Films that contain cadmium, band gap and mean nearest-neighbour distance

For 14 films that contain cadmium, we calculated the band gap and mean nearest-neighbour distance with PBEsol, using GPAW 26.7.0. The results are collected in the following table.

| crystal | crystal structure | film | band gap (eV) | mean nearest-neighbour distance (Å) |
|---|---|---|---|---|
| CdNiGeSn(10-10) | – | 7 Å, Ge at the surface | 0.00 | 2.49 |
| Zr3Cd(111) | Cu3Au type | 10.1 Å | 0.00 | 3.02 |
| Ta5Ga9Cd6(100) | – | 10 Å, Cd at the surface | 0.00 | 2.73 |
| Cd2NF(11-20) | R-3m | 3.5 Å | 0.00 | 2.20 |
| MgCdSe2(11-20) | R-3m | 3.9 Å | 1.24 | 2.53 |
| ZnCd3Se2S2(010) | Cm | 10.3 Å | 1.66 | 2.43 |
| LiCd(111) | Fd-3m | 3.8 Å | 0.00 | 2.79 |
| In2Cd(001) | – | 8 Å, In at the surface | 0.00 | 3.17 |
| SrCd2As2(0001) | P-3m1 | 14.7 Å | 0.22 | 2.76 |
| Na3Cd2Bi5(110) | – | 12 Å, Cd at the surface | 0.00 | 3.35 |
| CdPbTeSe(11-20) | P3m1 | 11.6 Å | 1.13 | 2.71 |
| Rb2CdCl4(100) | I4/mmm | 7.8 Å | 3.14 | 2.75 |
| CsCdBr3(10-10) | P6_3/mmc | 19.8 Å | 2.96 | 2.95 |
| CaIn2Cd3Au6(110) | – | 7 Å, In at the surface | 0.00 | 2.90 |

Of all crystals here, Cd2NF(11-20) comes out with the smallest mean nearest-neighbour distance, 2.20 Å. At the other end is Na3Cd2Bi5(110), with 3.35 Å. There is no clear connection between the band gap and the mean nearest-neighbour distance of these crystals.